# The effective electron masses of crystals that contain tellurium

Calculations with r2SCAN in the unnamed plane-wave code yield the effective electron masses of the 15 crystals that contain tellurium in the table. The crystal structures had been relaxed beforehand with PBE. The column of mean atomic mass is derived from the formula rather than calculated.

```json
[
  {"crystal": "Cd2HgTe2Se", "structure": "Imm2", "mean atomic mass (u)": 126.6, "electron mass (mₑ)": 0.039},
  {"crystal": "ZnCd4Te5", "structure": "Imm2", "mean atomic mass (u)": 115.3, "electron mass (mₑ)": 0.089},
  {"crystal": "Cd5Te4Se", "structure": "R3m", "mean atomic mass (u)": 115.1, "electron mass (mₑ)": 0.090},
  {"crystal": "Zn4Te2SeS", "structure": "Cm", "mean atomic mass (u)": 78.5, "electron mass (mₑ)": 0.131},
  {"crystal": "Ga2CdTe4", "structure": "I-4", "mean atomic mass (u)": 108.9, "electron mass (mₑ)": 0.145},
  {"crystal": "Zn3TeS2", "structure": "P3m1", "mean atomic mass (u)": 64.6, "electron mass (mₑ)": 0.160},
  {"crystal": "GeSnTeSe", "structure": "R3m", "mean atomic mass (u)": 99.5, "electron mass (mₑ)": 0.234},
  {"crystal": "GeSn2Te2Se", "structure": "P3m1", "mean atomic mass (u)": 107.4, "electron mass (mₑ)": 0.257},
  {"crystal": "Mg3TeS2", "structure": "P3m1", "mean atomic mass (u)": 44.1, "electron mass (mₑ)": 0.261},
  {"crystal": "Na4MgTe2Br2", "structure": "I4/mmm", "mean atomic mass (u)": 59.0, "electron mass (mₑ)": 0.342},
  {"crystal": "Na4MgTe2BrCl", "structure": "I4mm", "mean atomic mass (u)": 54.1, "electron mass (mₑ)": 0.347},
  {"crystal": "In8TeSeS6", "structure": "Cm", "mean atomic mass (u)": 82.3, "electron mass (mₑ)": 0.450},
  {"crystal": "W2TeO9", "structure": "Cm", "mean atomic mass (u)": 53.3, "electron mass (mₑ)": 0.555},
  {"crystal": "Sc2Ge3Te3Se3", "structure": "C2/m", "mean atomic mass (u)": 84.3, "electron mass (mₑ)": 0.638},
  {"crystal": "Al2GaTe2S2", "structure": "Pm", "mean atomic mass (u)": 63.3, "electron mass (mₑ)": 0.705}
]
```

As a tendency, crystals whose effective electron mass is larger have a lower mean atomic mass. An exception is Sc2Ge3Te3Se3: its effective electron mass is larger than that of Mg3TeS2 (0.638 mₑ against 0.261 mₑ), yet its mean atomic mass is higher (84.3 u against 44.1 u). At the extremes of effective electron mass stand Al2GaTe2S2 with 0.705 mₑ and Cd2HgTe2Se with 0.039 mₑ. GeSn2Te2Se and Mg3TeS2 have nearly the same effective electron mass, 0.257 mₑ and 0.261 mₑ, but clearly different values of mean atomic mass, 107.4 u and 44.1 u.